## Table of band gap and effective electron mass for crystals that contain oxygen

The calculations covered 8 crystals that contain oxygen. They were done in GPAW with LDA. The table records the band gap and effective electron mass for each.

```
crystal,band gap (eV),electron mass (mₑ)
CaMgSi2O6 (C2/c),5.3,0.4
Cs2Zn2B2As3PO16 (P1),3.8,0.6
Li2SeO3 (Cc),3.6,1.3
CaZrO3 (cubic perovskite),3.3,0.5
Ba2ZrTiO6 (Fm-3m),2.4,0.6
MoO3 (Pna2_1),1.5,0.5
ZrGeO4 (P-4m2),1.2,0.3
WMoO4 (P-6m2),0.4,0.6
```

Knowing the effective electron mass did not help to predict the band gap here. The two were not clearly related.